Table of net spin moment per atom, density and volume per atom for crystals of space group P4/mmm that contain platinum

For 11 crystals of space group P4/mmm that contain platinum, I ran r2SCAN calculations in the unnamed code and collected the net spin moment per atom, density and volume per atom in the table below.

| crystal | net moment per atom (μB) | density (g/cm³) | volume per atom (Å³) |
|---|---|---|---|
| CrPdPt2 | 0.73 | 15.460 | 14.7 |
| CoPt | 1.22 | 15.793 | 13.4 |
| MnNi6Pt | 1.09 | 10.787 | 11.6 |
| Mn4Co3Pt | 2.14 | 9.916 | 12.4 |
| CoNiPt4 | 0.76 | 17.818 | 13.9 |
| FeNi2Pt | 1.33 | 12.475 | 12.3 |
| CoNiPt2 | 0.96 | 15.832 | 13.3 |
| NiPt | 0.64 | 16.069 | 13.1 |
| Fe4CoNi2Pt | 1.93 | 10.297 | 12.0 |
| MnCo2Ni2Pt2Ru | 1.34 | 12.703 | 12.8 |
| Fe5Ni4Pt | 1.77 | 9.988 | 11.8 |

There is a tendency for the net spin moment per atom to be smaller where the density is higher. The trend breaks for CoNiPt2 and CrPdPt2. Although CoNiPt2 has the higher density of the two (15.832 g/cm³ and 15.460 g/cm³), its net spin moment per atom is larger, at 0.96 μB against 0.73 μB. Mn4Co3Pt sits at the low end with a density of 9.916 g/cm³, and CoNiPt4 at the high end with 17.818 g/cm³. For the 3 crystals that contain iron, the mean density comes to 10.920 g/cm³, compared with 14.297 g/cm³ for all other entries.